**Calculated values of volume per atom and minimum direct gap for crystals of space group Pmm2 that contain oxygen**

We calculated the volume per atom and minimum direct gap of 19 crystals of space group Pmm2 that contain oxygen with PBE, running VASP, and the values are set out in the table below. As a rule, PBE yields slightly too large volumes and hence slightly too low densities.

| crystal | volume per atom (Å³) | minimum direct gap (eV) |
|---|---|---|
| BaSn2PbO6 | 14.5 | 1.3 |
| ZrHf2SiO8 | 10.9 | 1.7 |
| NaLaZr2O6 | 14.4 | 3.8 |
| Li2TiMoO6 | 12.6 | 1.8 |
| Zr2SeO3 | 18.3 | 1.6 |
| LiAgGeO3 | 14.0 | 1.1 |
| SrSn2PbO6 | 14.1 | 1.7 |
| Zr2HfSiO8 | 11.0 | 1.6 |
| YScO3 | 14.3 | 1.7 |
| ScNbPb2O6 | 14.4 | 2.4 |
| ScCuSO | 15.1 | 0.5 |
| AuSn2SbO6 | 14.0 | 1.0 |
| ZrHf2SnO8 | 11.5 | 2.4 |
| TiGe2SnO6 | 13.9 | 2.0 |
| Sr2NbBiO6 | 17.5 | 2.2 |
| ScBiO3 | 15.3 | 1.4 |
| Zr2TeO3 | 20.4 | 0.7 |
| Li2AgAuPd2O4 | 12.9 | 0.6 |
| Mg3Zn2Cd3O8 | 11.3 | 0.9 |

Among the crystals of the table, Zr2TeO3 had the largest volume per atom, at 20.4 Å³, and ZrHf2SiO8 the smallest, at 10.9 Å³. The values of the minimum direct gap were scattered without a clear pattern when set against the volume per atom. For BaSn2PbO6 and NaLaZr2O6, the volume per atom was almost the same (14.5 Å³ and 14.4 Å³), while the minimum direct gap was not (1.3 eV and 3.8 eV).